## Computed band gap, electron affinity and ionisation energy for films that contain tellurium

All entries in the table come from HSE06@PBE calculations in GPAW 26.7.0 and give the band gap, electron affinity and ionisation energy of 16 films that contain tellurium. Crystal structures were taken from earlier PBE relaxations.

```
crystal              crystal structure                    film  band gap (eV)  electron affinity (eV)  ionisation energy (eV)
Sr3Cd3Ge3Te8S4(100)                  –  13 Å, S at the surface            1.3                    4.38                   5.722
HgTe(10-10)                     P3_121                  14.9 Å            1.4                    4.15                   5.551
Ge2Sn2Te3Se(010)                    Cm                   6.5 Å            1.0                    3.99                   5.000
Cd3Te2Se(11-20)                   P3m1                   9.2 Å            1.9                    3.95                   5.898
ZnCdHgTe3(010)                    Imm2                   6.9 Å            1.8                    3.72                   5.537
AgInTe2(110)                     I-42d                   4.6 Å            2.2                    3.69                   5.899
ZnCd2Te3(11-20)                   P3m1                   9.2 Å            2.1                    3.64                   5.762
PbTe(001)                    rock salt                  16.4 Å            1.2                    3.63                   4.847
Zn2TeSe(11-20)                     R3m                   8.4 Å            2.5                    3.53                   6.001
Mg2ZnTe2S(11-20)                  P3m1                   8.7 Å            2.7                    3.51                   6.226
SnPbTeS(11-20)                     R3m                   4.4 Å            1.8                    3.31                   5.077
MgZnTe2(110)                    Pmc2_1                   3.9 Å            3.2                    2.91                   6.129
SrPbTe2(11-20)                    R-3m                   4.7 Å            2.8                    2.49                   5.255
TeO2(010)                   P2_12_12_1                   5.1 Å            4.5                    2.44                   6.904
KInTe2(101)                     I4/mcm                   5.7 Å            2.5                    2.43                   4.912
KNaTe(001)                        Pnma                   4.7 Å            2.5                    1.19                   3.689
```

The band gap is usually smaller where the electron affinity is larger. Exceptions exist. One is Cd3Te2Se(11-20), whose electron affinity of 3.95 eV is larger than the 3.63 eV of PbTe(001), while its band gap of 1.9 eV is larger than the 1.2 eV of PbTe(001).

Ge2Sn2Te3Se(010) sits at the bottom of the band gap range with 1.0 eV, and TeO2(010) at the top with 4.5 eV. The electron affinity of TeO2(010) (2.44 eV) is close to that of KInTe2(101) (2.43 eV), yet their band gap values differ clearly (4.5 eV and 2.5 eV).